We report the band gap, density and mean nearest-neighbour distance of 10 crystals of three elements, calculated at the LDA level with CP2K. The mean atomic mass requires no calculation, as it is fixed by the chemical formula.

| crystal | structure | band gap (eV) | density (g/cm³) | mean nearest-neighbour distance (Å) | mean atomic mass (u) |
|---|---|---|---|---|---|
| Ge4SeS3 | Pm-3m | 0.00 | 5.040 | 2.677 | 58 |
| Ni3Cu3Sn2 | Pmm2 | 0.00 | 9.895 | 2.540 | 76 |
| Zr3Te2S | R32 | 0.00 | 7.355 | 2.767 | 93 |
| CoNi2B3 | C2/m | 0.00 | 7.669 | 1.907 | 35 |
| Mg6Te5Se | Cmmm | 0.29 | 4.782 | 2.858 | 72 |
| AlIn3N4 | P3m1 | 0.33 | 6.344 | 2.039 | 53 |
| Sc3GaN4 | Pmmm | 0.33 | 5.139 | 2.172 | 33 |
| Al2SbAs | Pmn2_1 | 0.87 | 4.129 | 2.487 | 63 |
| Zn4Se3S | P-43m | 1.37 | 5.241 | 2.357 | 66 |
| MgSiP2 | Pna2_1 | 1.86 | 2.316 | 2.297 | 29 |

Despite an almost identical density, at 5.139 g/cm³ for Sc3GaN4 and 5.241 g/cm³ for Zn4Se3S, the two crystals differ markedly in band gap: 0.33 eV against 1.37 eV. The density and the band gap broadly move in opposite directions: where the former is higher, the latter is usually smaller. Comparing AlIn3N4 with Ge4SeS3 illustrates a departure from the trend. With a density of 6.344 g/cm³ against 5.040 g/cm³, AlIn3N4 might be expected to follow the pattern, yet its band gap of 0.33 eV is larger than the 0.00 eV found for Ge4SeS3.

With LDA, computed band gaps usually fall below those obtained experimentally. As is usual for LDA, the computed volumes are slightly too small and the densities correspondingly slightly too high.